## Results for films with (11-20) faces: surface energy and mean nearest-neighbour distance

The table lists the surface energy and mean nearest-neighbour distance of 11 films with (11-20) faces, calculated with PET-MAD-S 1.6 in UPET.

```
crystal          crystal structure    film  surface energy (J/m²)  mean nearest-neighbour distance (Å)
GaInTe2(11-20)                R-3m   4.2 Å                  0.087                                 2.80
AlInBi2(11-20)                R-3m   6.4 Å                  0.380                                 2.91
MgZnSeS(11-20)                P3m1  10.1 Å                  0.406                                 2.37
AlInSbAs(11-20)                R3m   8.7 Å                  0.476                                 2.57
Pb5Te2S3(11-20)               R-3m   6.5 Å                  0.546                                 2.84
Ga2AsP(11-20)                  R3m   7.8 Å                  0.744                                 2.36
GeSnC2(11-20)                  R3m   6.8 Å                  0.801                                 1.77
ZnSiN2(11-20)                 P3m1   6.2 Å                  1.233                                 1.74
ZnAlInO4(11-20)                R3m   4.9 Å                  1.437                                 1.89
CoAgO2(11-20)                 R-3m   5.7 Å                  1.691                                 1.90
TiWN(11-20)                   P3m1   4.5 Å                  2.981                                 2.00
```

With 2.981 J/m², the surface energy of TiWN(11-20) is the highest in the table. The surface energy of GaInTe2(11-20), 0.087 J/m², is the lowest. As a tendency, a larger mean nearest-neighbour distance goes with a lower surface energy. A few crystals may depart from it. The trend does not hold for TiWN(11-20) and GeSnC2(11-20). Although TiWN(11-20) has the larger mean nearest-neighbour distance, 2.00 Å compared with 1.77 Å, its surface energy of 2.981 J/m² is higher than that of GeSnC2(11-20), 0.801 J/m².